Using VASP 6.6.1, we computed the density of states near the Fermi level, degree of spin polarisation near the Fermi level and net spin moment per atom of 11 crystals that contain oxygen at the r2SCAN level. The results are listed in the table. Structural relaxation had been carried out separately with PBE before the properties were computed. Unlike the other columns, the mean atomic mass does not result from the calculations and is obtained from the formula alone.

| crystal | structure | DOS within 0.2 eV of the Fermi level (states/eV per atom) | mean atomic mass (u) | degree of spin polarisation (%) | net moment per atom (μB) |
|---|---|---|---|---|---|
| FeRuBi2O6 | C2/m | 0.36 | 67.1 | 84 | 0.595 |
| CdCu2O3 | P3m1 | 0.55 | 47.9 | 84 | 0.332 |
| ZrTi2PbO6 | R32 | 0.34 | 49.0 | 98 | 0.201 |
| Ba2ZrRuO6 | Fm-3m | 0.27 | 56.3 | 100 | 0.200 |
| LaTiO3 | P3m1 | 0.42 | 47.0 | 100 | 0.200 |
| HfTi2PbO6 | R32 | 0.32 | 57.7 | 92 | 0.199 |
| BaTi3O6 | P4/mmm | 0.27 | 37.7 | 57 | 0.191 |
| TiTaO4 | P-4m2 | 0.38 | 48.8 | 79 | 0.163 |
| Sr2VO4 | I4/mmm | 0.30 | 41.5 | 98 | 0.143 |
| TiTaO4 | I-4m2 | 0.44 | 48.8 | 85 | 0.131 |
| LaTiAl2O6 | R32 | 0.28 | 33.7 | 100 | 0.100 |

Within this set, the density of states near the Fermi level and the degree of spin polarisation near the Fermi level show no clear relation to each other.